# Crystals of three elements, calculated formation energies

The formation energies of 11 crystals of three elements in this table come from PBE calculations in Quantum ESPRESSO. The mean atomic mass is not a calculated result. It follows from the formula.

| crystal | mean atomic mass (u) | formation energy (eV/atom) |
|---|---|---|
| HfWO4 (I-4m2) | 71.1 | −2.447 |
| NaMo3O9 (P6/mmm) | 35.0 | −1.946 |
| K2SnTe3 (Cmce) | 96.6 | −0.690 |
| Pt8Si3Ge (Pm) | 143.1 | −0.545 |
| RbNaO6 (I222) | 25.6 | −0.523 |
| MnAl4Pt (I4/mmm) | 59.7 | −0.451 |
| Ga5In2As7 (R3m) | 78.8 | −0.291 |
| In8Sb5As3 (Pm) | 109.5 | −0.144 |
| Co8Pd3Ir3 (P3m1) | 97.7 | 0.071 |
| V2CdC2 (P4mm) | 47.7 | 0.112 |
| Cd2Cu2N (P4/mmm) | 73.2 | 0.383 |

No clear trend links the mean atomic mass to the formation energy in these crystals. 3 crystals here contain oxygen. Their formation energy averages −1.639 eV/atom, against −0.194 eV/atom for the others.